The table lists the ionisation energy, maximum atomic spin moment and electron affinity of 15 films that contain oxygen, calculated with r2SCAN in the unnamed plane-wave code. All crystal structures had been relaxed with PBE before these calculations.

| crystal | crystal structure | film | ionisation energy (eV) | max. spin moment of an atom (μB) | electron affinity (eV) |
|---|---|---|---|---|---|
| Na5La3Dy2O10(110) | – | 8 Å, Dy at the surface | 3.1 | 4.8 | 1.75 |
| Na5La3Sm2O10(110) | – | 8 Å, Sm at the surface | 3.5 | 4.9 | 2.48 |
| NaFeO2(11-20) | R-3m | 9.2 Å | 3.6 | 3.9 | 2.98 |
| MgCoO2(100) | Pmn2_1 | 9.8 Å | 4.2 | 2.4 | 3.22 |
| TiTaO4(110) | I4_1md | 9.5 Å | 4.6 | 0.7 | 4.31 |
| Li2VO3(010) | Cc | 8.5 Å | 4.9 | 1.4 | 4.43 |
| TiVO4(010) | Pmn2_1 | 3.7 Å | 5.1 | 0.7 | 4.74 |
| HfVO4(110) | – | 7 Å, O at the surface | 5.2 | 1.3 | 5.10 |
| Mg3Zn4Co2O9(010) | – | 15 Å, Co at the surface | 5.3 | 2.4 | 4.57 |
| La2AlFeO6(11-20) | R-3 | 11.1 Å | 5.5 | 3.9 | 4.11 |
| VO2(100) | C2/m | 5.7 Å | 5.6 | 0.8 | 5.19 |
| Ni2O3(0001) | R-3c | 4.4 Å | 5.6 | 1.4 | 4.76 |
| Zn4NiO5(10-10) | – | 14 Å, Ni at the surface | 5.7 | 1.5 | 4.57 |
| MgZn3CdCuO6(10-10) | – | 10 Å, Cu at the surface | 6.2 | 0.6 | 5.21 |
| Cu2P2O7(110) | C2/m | 5.2 Å | 7.4 | 0.7 | 6.43 |

Of the crystals in the table, Na5La3Sm2O10(110) had the largest maximum atomic spin moment (4.9 μB) and MgZn3CdCuO6(10-10) the smallest maximum atomic spin moment (0.6 μB). A tendency was seen for the electron affinity to be smaller in crystals with a larger maximum atomic spin moment. For Ni2O3(0001) and TiTaO4(110), the relation was reversed: Ni2O3(0001) had the larger maximum atomic spin moment (1.4 μB, compared with 0.7 μB), yet its electron affinity (4.76 eV) was larger than that of TiTaO4(110) (4.31 eV). Grouping the crystals showed that the 3 that contain sodium had an average maximum atomic spin moment of 4.5 μB, while the remaining ones had an average of 1.5 μB.